# Calculated minimum direct gap and mean nearest-neighbour distance of crystals of three elements

Here we have calculated the minimum direct gap and mean nearest-neighbour distance for 14 crystals of three elements, using PBEsol as the method and VASP as the program, and collected the results in a table. One column needs no calculation at all: the mean atomic mass comes straight from the formula of each crystal.

| crystal | structure | mean atomic mass (u) | minimum direct gap (eV) | mean nearest-neighbour distance (Å) |
|---|---|---|---|---|
| Mg2TeS | P4/mmm | 52 | 1.228 | 2.78 |
| Sr3AsN | Pm-3m | 70 | 0.346 | 2.74 |
| Na3SbSe4 | I-43m | 63 | 0.859 | 2.71 |
| CeSO | half-Heusler | 63 | 1.254 | 2.60 |
| Ga2AsP | Cmm2 | 61 | 1.075 | 2.38 |
| Zn5CdS6 | P3m1 | 53 | 1.562 | 2.33 |
| KLiO | I4/mmm | 21 | 1.585 | 2.09 |
| BaTiO3 | C222_1 | 47 | 1.980 | 2.08 |
| GaSb3N4 | P3m1 | 61 | 0.661 | 2.08 |
| KTaF6 | P4_2/mcm | 42 | 6.394 | 2.00 |
| Mg7CdO8 | P3m1 | 26 | 1.246 | 1.99 |
| Mg2Ti3O8 | P6_3mc | 25 | 2.841 | 1.95 |
| ScAl3N4 | P-43m | 23 | 3.618 | 1.93 |
| Ag2CO3 | P2_1/m | 46 | 1.171 | 1.59 |

Reading down the column, we find that the minimum direct gap is largest for KTaF6, at 6.394 eV, and smallest for Sr3AsN, at 0.346 eV. The minimum direct gap and the mean atomic mass generally move in opposite directions here: where the minimum direct gap is larger, the mean atomic mass is usually lower. Not every pair follows the trend, however. KTaF6 has a larger minimum direct gap than KLiO, with 6.394 eV compared with 1.585 eV, but its mean atomic mass of 42 u is higher than the 21 u of KLiO. Looking only at the minimum direct gap, we could hardly tell CeSO (1.254 eV) from Mg7CdO8 (1.246 eV). Their mean atomic mass, on the other hand, is clearly different, with 63 u and 26 u.